### Table of bulk modulus, elastic constant C11 and longitudinal speed of sound for crystals of space group Fm-3m

Each row holds one of 9 crystals of space group Fm-3m. The columns give bulk modulus, elastic constant C11 and longitudinal speed of sound. The values come from calculations with PET-OMAD-S in UPET 0.3.1. A calculated crystal need not be one that can be made. Several of these exist only on paper.

```
crystal,bulk modulus (GPa),C11 (GPa),longitudinal speed of sound (km/s)
CuW2O6,236,545,6.794
AgW2O6,235,538,6.710
LiW2O6,230,564,7.423
Ta3Nb,169,198,3.650
Ba2NbAlO6,164,257,6.714
ZnWPb2O6,148,203,4.601
Ba2ZnWO6,135,184,5.240
Ba2YBiO6,122,245,5.505
Cs2AgSbCl6,30,47,3.299
```

Of the crystals in the table, LiW2O6 has the highest longitudinal speed of sound, at 7.423 km/s. The lowest longitudinal speed of sound belongs to Cs2AgSbCl6, at 3.299 km/s. The elastic constant C11 and the longitudinal speed of sound tend to rise together in this table. Compare AgW2O6 with Ba2NbAlO6. The elastic constant C11 of AgW2O6 is higher: 538 GPa against 257 GPa. The longitudinal speed of sound of AgW2O6 is lower: 6.710 km/s against 6.714 km/s.